Calculated work function, surface energy and density of states near the Fermi level for films with (110) faces

The table below lists the work function, surface energy and density of states near the Fermi level of 10 films with (110) faces, all calculated with PBEsol in GPAW 26.7.0.

| crystal | crystal structure | film | work function (eV) | surface energy (J/m²) | DOS within 0.2 eV of the Fermi level (states/eV per atom) |
|---|---|---|---|---|---|
| ZrTiN2(110) | P4/mmm | 6.6 Å | 2.5 | 1.5 | 0.4 |
| V2N(110) | I4_1/amd | 7.0 Å | 3.6 | 3.1 | 1.0 |
| NaBi(110) | P4/mmm | 7.2 Å | 3.8 | 0.5 | 0.9 |
| TiTaSi2Ge2(110) | F222 | 8.5 Å | 4.3 | 2.3 | 0.6 |
| Cu(110) | fcc | 8.9 Å | 4.5 | 1.9 | 0.3 |
| MnZn(110) | CsCl type | 4.2 Å | 4.5 | 1.9 | 1.4 |
| Al2CoAg(110) | P4mm | 6.8 Å | 4.6 | 1.2 | 0.6 |
| MnRh2Sn(110) | Heusler | 8.8 Å | 4.7 | 1.6 | 0.6 |
| MnAu2(110) | I4/mmm | 4.7 Å | 4.8 | 1.2 | 0.6 |
| TaAlOs2(110) | Heusler | 8.7 Å | 4.8 | 3.1 | 0.6 |

In this table, the density of states near the Fermi level and the work function show no clear relation to each other. Of the crystals in the table, 3 contain manganese. Their mean work function is 4.7 eV, against 4.0 eV for the others.